For this exercise we take 14 crystals that contain indium and tabulate their minimum direct gap and effective electron mass. Every value was calculated with RPBE, using GPAW. The crystal structures had been relaxed beforehand with PBE.

| crystal | structure | minimum direct gap (eV) | electron mass (mₑ) |
|---|---|---|---|
| Ga2In4AsP5 | Pm | 0.458 | 0.05 |
| GaInN2 | Cm | 0.419 | 0.06 |
| Ga3In4BN8 | Pm | 0.360 | 0.08 |
| Al2In4AsP5 | Pm | 0.916 | 0.10 |
| AlGaInP3 | Cm | 1.611 | 0.13 |
| Ga3InO6 | Cm | 1.444 | 0.19 |
| LiInS2 | R3m | 0.796 | 0.21 |
| Y3Sc2InN6 | P3m1 | 1.110 | 0.33 |
| Al3InO6 | Cm | 2.692 | 0.35 |
| Li2In2SiGe3O12 | P1 | 3.025 | 0.38 |
| CsInTeSe | Fmmm | 1.672 | 0.44 |
| Sc2InN3 | Immm | 1.707 | 0.44 |
| YScAlInN4 | Cm | 1.676 | 0.44 |
| Sc3InO6 | Cm | 3.671 | 0.64 |

As a general tendency, where the effective electron mass is larger, the minimum direct gap is larger too. Compare CsInTeSe with Al3InO6. The effective electron mass of CsInTeSe is larger (0.44 mₑ against 0.35 mₑ), while its minimum direct gap is smaller (1.672 eV against 2.692 eV). Of all the crystals listed, Sc3InO6 has the largest minimum direct gap (3.671 eV) and Ga3In4BN8 the smallest (0.360 eV). Whether all of these crystals can actually be made is not something these calculations reveal, and some have so far existed only on paper.